Values for formation energy and mean nearest-neighbour distance of 20 crystals of three elements come from PBE calculations run in GPAW 26.7.0. The mean atomic mass is not a computed result, it follows from the formula.

| crystal | structure | formation energy (eV/atom) | mean atomic mass (u) | mean nearest-neighbour distance (Å) |
|---|---|---|---|---|
| KBH4 | F-43m | -0.40 | 9 | 1.49 |
| MgSc2C2 | P-6m2 | 0.10 | 28 | 2.20 |
| LiFeP | P4/nmm | -0.65 | 31 | 2.36 |
| TiNbAl6 | P4/mmm | -0.41 | 38 | 2.72 |
| Zr2GeO6 | P-3m1 | -2.54 | 39 | 2.12 |
| SiSnC2 | P6_3mc | 0.41 | 43 | 1.96 |
| HfGe3O8 | Immm | -1.99 | 44 | 1.93 |
| ZnCdO2 | P-4m2 | -1.18 | 52 | 2.06 |
| SiSn3S8 | Immm | -0.20 | 53 | 2.42 |
| GaAlAs2 | C222 | -0.41 | 62 | 2.49 |
| ZrHfB2 | P4/mmm | -0.40 | 73 | 2.43 |
| KInSe2 | I-42d | -0.89 | 78 | 2.79 |
| HfNbGa4 | Pmmm | -0.20 | 92 | 2.66 |
| TaSiGe | Fdd2 | -0.28 | 94 | 2.60 |
| CuAgSn | half-Heusler | 0.05 | 97 | 2.68 |
| Cd4TeSe3 | Pmm2 | -0.58 | 102 | 2.70 |
| AlIn3Sb4 | P-43m | -0.14 | 107 | 2.77 |
| Hf8Al3Ga | P422 | -0.30 | 132 | 2.81 |
| AlIn3Bi4 | P-43m | 0.01 | 151 | 2.87 |
| Ta2AgAu | Pmmm | 0.16 | 167 | 2.89 |

A larger mean nearest-neighbour distance usually goes with a higher mean atomic mass. One exception is TiNbAl6. Its mean nearest-neighbour distance is larger than that of ZrHfB2 (2.72 Å vs 2.43 Å), but its mean atomic mass is lower (38 u vs 73 u). Ta2AgAu tops the table in mean nearest-neighbour distance with 2.89 Å, while KBH4 sits at the bottom with 1.49 Å.